Data: band gaps of crystals of three elements

The table lists band gaps for 12 crystals of three elements, calculated with LDA in Quantum ESPRESSO 7.5. All crystal structures come from a prior relaxation with PBE+D3(BJ). Mean atomic masses are taken from the formulas, not from the calculations. Measured band gaps are usually larger than those from LDA.

| crystal | band gap (eV) | mean atomic mass (u) |
|---|---|---|
| HfTeSe (P3m1) | 0.000 | 128 |
| NbPt2S6 (C2/m) | 0.000 | 75 |
| Hf2CS2 (I4/mmm) | 0.000 | 87 |
| AlAuO2 (P3m1) | 0.000 | 64 |
| ZrHf2S6 (C2/m) | 0.662 | 71 |
| W2TeSe3 (P3m1) | 0.680 | 122 |
| WMoSe4 (Pmma) | 0.725 | 99 |
| WMoS4 (Pm) | 0.764 | 68 |
| AlBN2 (R3) | 2.004 | 16 |
| ZrTiO4 (P-3m1) | 2.240 | 34 |
| InH3O3 (P2_1/c) | 2.827 | 24 |
| HfTiF8 (P2) | 4.561 | 38 |

The mean band gap is 0.357 eV among the 4 crystals that contain sulfur and 1.630 eV among the others. Crystals with a higher mean atomic mass mostly have a smaller band gap. Against the tendency: mean atomic mass 99 u for WMoSe4 and 64 u for AlAuO2, band gap 0.725 eV and 0.000 eV. The band gap of WMoSe4 is thus larger despite its higher mean atomic mass.